For 14 crystals that contain zinc, the minimum direct gaps were calculated with r2SCAN, using VASP. The results are given in the following table. Structural relaxation had been carried out separately, with PBE, prior to these calculations. Unlike the other columns, the mean atomic mass was derived from the formula of each crystal rather than calculated.

```
crystal,minimum direct gap (eV),mean atomic mass (u)
Mg3ZnO4 (R-3m),3.863,25.3
MgZnO2 (R3m),2.117,30.4
Mg3Zn2O5 (I4/mmm),3.542,28.4
MgZn4O5 (I-4m2),1.474,36.6
ZnSnO3 (R3c),1.593,46.4
ZnCdSn2O4 (Pm),1.058,59.9
Zn5Se2S3 (R3m),1.928,58.1
ZnS2 (Pa-3),2.112,43.2
Ca4ZnO5 (I4/mmm),3.161,30.6
K4ZnP2 (R-3m),1.340,40.5
Zn4CdSe5 (R3m),1.292,76.9
Zn3GaInO6 (R3m),1.394,43.3
ZnHgSnTe3 (P3m1),0.646,127.9
ZnAl2O4 (spinel),4.508,26.2
```

The largest minimum direct gap in the table was found for ZnAl2O4 (4.508 eV), the smallest for ZnHgSnTe3 (0.646 eV). Crystals with a larger minimum direct gap generally had a lower mean atomic mass.

A comparison of Zn5Se2S3 and K4ZnP2 gave a contrary result: Zn5Se2S3 had a larger minimum direct gap (1.928 eV, against 1.340 eV for K4ZnP2), but its mean atomic mass was higher (58.1 u, against 40.5 u). The tendency was also broken by ZnS2, whose minimum direct gap of 2.112 eV was larger than the 1.474 eV of MgZn4O5, even though its mean atomic mass was higher, at 43.2 u compared with 36.6 u for MgZn4O5. Averaged over the 3 crystals that contain tin, the minimum direct gap was 1.099 eV, compared with 2.430 eV for the remaining crystals.